# Calculated longitudinal speed of sound, Poisson's ratio, estimated Vickers hardness and volume per atom for crystals that contain tin

Here 10 crystals that contain tin appear with their longitudinal speed of sound, Poisson's ratio, estimated Vickers hardness and volume per atom, each computed with PET-OMat-S using UPET.

| crystal | longitudinal speed of sound (km/s) | Poisson's ratio | estimated Vickers hardness (GPa) | volume per atom (Å³) |
|---|---|---|---|---|
| Si2Ge3SnN8 (Imm2) | 8.58 | 0.2091 | 24.1 | 10.2 |
| Si8GeSn3 (P31m) | 5.65 | 0.2362 | 6.2 | 24.3 |
| Si2Sn (I4_1/amd) | 5.47 | 0.2412 | 5.9 | 25.1 |
| SiGe3Sn2 (Cm) | 4.42 | 0.2262 | 5.1 | 27.2 |
| Si2Ge3Sn3 (Fmm2) | 4.49 | 0.2270 | 5.1 | 27.4 |
| Si11Sn (C2) | 7.47 | 0.2220 | 8.3 | 21.4 |
| Si7Sn (P-4m2) | 6.94 | 0.2357 | 7.5 | 22.1 |
| Si7Sn (Pm) | 6.96 | 0.2323 | 7.6 | 22.1 |
| GeSn (zinc blende) | 3.87 | 0.2419 | 4.1 | 30.0 |
| GeSn2C (P6_3mc) | 4.15 | 0.2978 | 4.4 | 22.8 |

Si2Ge3SnN8 shows the lowest Poisson's ratio, 0.2091, and GeSn2C the highest, 0.2978. Crystals with a higher Poisson's ratio mostly have a lower estimated Vickers hardness. Si7Sn (P-4m2) breaks the pattern relative to SiGe3Sn2. Its Poisson's ratio is higher (0.2357 against 0.2262), and still its estimated Vickers hardness is higher (7.5 GPa against 5.1 GPa).